The table below lists the substitution energy and distance to the site's neighbours of 11 carbon-doped crystals. All values were calculated with MACE-MPA-0+D3(BJ) in MACE.

| crystal | crystal structure | defect | substitution energy (eV) | mean distance to neighbours (Å) |
|---|---|---|---|---|
| AlN | wurtzite | C-doped, cell of 48 atoms | 3.737 | 1.901 |
| CdSe | wurtzite | C-doped, cell of 36 atoms | 5.526 | 2.237 |
| Y2ScInN4 | I-4m2 | C-doped, cell of 32 atoms | 3.431 | 2.378 |
| B6P | R-3m | C-doped, cell of 28 atoms | 1.820 | 1.780 |
| CuSbS2 | Pnma | C-doped, cell of 32 atoms | 3.624 | 2.013 |
| Si5GeN8 | Pm | C-doped, cell of 28 atoms | 2.851 | 1.797 |
| Al3B2P5 | Imm2 | C-doped, cell of 30 atoms | 1.830 | 1.756 |
| Al3NO3 | R-3m | C-doped, cell of 28 atoms | 4.010 | 1.890 |
| Si3Ge3N8 | C2 | C-doped, cell of 28 atoms | 2.459 | 1.839 |
| Si2GeN4 | P2_1/m | C-doped, cell of 28 atoms | 2.677 | 1.800 |
| InAlN2 | P3m1 | C-doped, cell of 36 atoms | 3.088 | 2.048 |

The lowest substitution energy in this set, 1.820 eV, belongs to C-doped B6P, and the highest substitution energy, 5.526 eV, belongs to C-doped CdSe. In general, the substitution energy tends to be higher where the distance to the site's neighbours is larger. This is a tendency, not a strict rule. Not all crystals follow the trend, as C-doped Y2ScInN4 and C-doped Al3NO3 show. The distance to the site's neighbours is larger for C-doped Y2ScInN4 (2.378 Å versus 1.890 Å), but the substitution energy of C-doped Y2ScInN4, 3.431 eV, is lower than that of C-doped Al3NO3, 4.010 eV.

The defect energies are given for neutral defects, with atoms exchanged with the pure elements.